Bulk modulus and density of crystals of space group Imm2

Calculations with PBEsol in GPAW 26.7.0 give the bulk modulus and density of the 11 crystals of space group Imm2 listed in the table below. One column stands apart: the mean atomic mass is fixed by the formula and is not a result of the calculations.

```json
[
  {"crystal": "Si5Sn", "bulk modulus (GPa)": 82, "density (g/cm³)": 3.2, "mean atomic mass (u)": 43},
  {"crystal": "AlB2As3", "bulk modulus (GPa)": 109, "density (g/cm³)": 4.6, "mean atomic mass (u)": 46},
  {"crystal": "Mg3TeSeS", "bulk modulus (GPa)": 46, "density (g/cm³)": 3.2, "mean atomic mass (u)": 52},
  {"crystal": "Si2Ge3Sn", "bulk modulus (GPa)": 71, "density (g/cm³)": 4.6, "mean atomic mass (u)": 65},
  {"crystal": "AlGaInAs3", "bulk modulus (GPa)": 66, "density (g/cm³)": 4.9, "mean atomic mass (u)": 73},
  {"crystal": "SiGe4Sn", "bulk modulus (GPa)": 65, "density (g/cm³)": 5.0, "mean atomic mass (u)": 73},
  {"crystal": "TaVP2", "bulk modulus (GPa)": 203, "density (g/cm³)": 8.5, "mean atomic mass (u)": 73},
  {"crystal": "TaNbP2", "bulk modulus (GPa)": 212, "density (g/cm³)": 9.0, "mean atomic mass (u)": 84},
  {"crystal": "In3As2P", "bulk modulus (GPa)": 60, "density (g/cm³)": 5.4, "mean atomic mass (u)": 88},
  {"crystal": "Zn3Te2Se", "bulk modulus (GPa)": 55, "density (g/cm³)": 5.7, "mean atomic mass (u)": 88},
  {"crystal": "In3SbAs2", "bulk modulus (GPa)": 50, "density (g/cm³)": 5.7, "mean atomic mass (u)": 103}
]
```

A higher density mostly goes together with a higher mean atomic mass in this table, although some crystals depart from this. Compare TaVP2 with In3As2P. The density is 8.5 g/cm³ for TaVP2 and 5.4 g/cm³ for In3As2P, so that of TaVP2 is higher. Even so, the mean atomic mass of TaVP2, 73 u, is lower than that of In3As2P, 88 u. One might expect In3As2P, with its heavier atoms, to be the denser crystal. It is the less dense one because its volume per atom is 27.102 Å³, against 14.307 Å³ for TaVP2, and density is mean atomic mass divided by this volume. Averaged over the 3 crystals that contain phosphorus, the density comes to 7.6 g/cm³, compared with 4.6 g/cm³ for the rest.